Calculated with mBEEF in VASP 6.6.1: band gap, formation energy and volume per atom for 10 crystals that contain silicon.

| crystal | band gap (eV) | formation energy (eV/atom) | volume per atom (Å³) |
|---|---|---|---|
| HfSiO4 (F-43m) | 5.12 | -3.389 | 22.511 |
| SiGe3 (P-4m2) | 0.79 | 0.013 | 21.798 |
| CdCu2SiSe2S2 (Fmm2) | 1.22 | -0.489 | 20.911 |
| TiSiO4 (I-4) | 4.64 | -3.198 | 20.157 |
| SiSeS (P4/mbm) | 0.00 | 0.504 | 19.225 |
| SnSiO4 (I-4) | 3.78 | -2.281 | 18.100 |
| SiGeO4 (I-4) | 5.55 | -2.487 | 15.440 |
| HfTi2NiSi4 (Pm) | 0.00 | -0.463 | 14.867 |
| CdSiO3 (R-3c) | 3.34 | -2.031 | 9.234 |
| ZnSiO3 (R3c) | 4.55 | -2.212 | 8.414 |

The volume per atom of HfSiO4, 22.511 Å³, is the largest in the table. That of ZnSiO3, 8.414 Å³, is the smallest. No clear relation between volume per atom and formation energy shows in this table.